**Table of volume per atom, density and formation energy for crystals that contain selenium**

The 11 crystals that contain selenium in the table come with their volume per atom, density and formation energy. These are SCAN results from VASP 6.6.1. The mean atomic mass is not a calculated result. It follows from the formula.

```
crystal       structure  mean atomic mass (u)  volume per atom (Å³)  density (g/cm³)  formation energy (eV/atom)
Pb3Te2Se           C2/m                   159                  32.5            8.137                     -0.4637
MgPb3Se4          Pm-3m                   120                  27.4            7.290                     -0.7201
Pb2SeSO6             Pm                    62                  14.9            6.916                     -1.3376
Ge3Te2Se           C2/m                    92                  24.8            6.165                     -0.0733
YSe           rock salt                    84                  23.8            5.865                     -1.9836
Cd3TeSeS           P3m1                    96                  29.4            5.424                     -0.6164
GeSnSeS             R3m                    76                  24.4            5.149                     -0.2816
Sc2SeS             R-3m                    50                  19.0            4.384                     -1.9660
CsLiSe           P4/nmm                    73                  29.0            4.181                     -1.3718
SiGeSn2Se4S4         C2                    65                  27.7            3.909                     -0.4250
KLiSe            P4/nmm                    42                  24.2            2.856                     -1.4000
```

Pb3Te2Se has the largest volume per atom here (32.5 Å³). Pb2SeSO6 has the smallest (14.9 Å³). Where the volume per atom is larger, the mean atomic mass is usually higher too. The tendency does not hold for CsLiSe compared with Ge3Te2Se. CsLiSe has the larger volume per atom, 29.0 Å³ against 24.8 Å³. Its mean atomic mass of 73 u is still lower than the 92 u of Ge3Te2Se. Among the entries, 3 contain tellurium. Their volume per atom averages 28.9 Å³, while the other crystals average 23.8 Å³.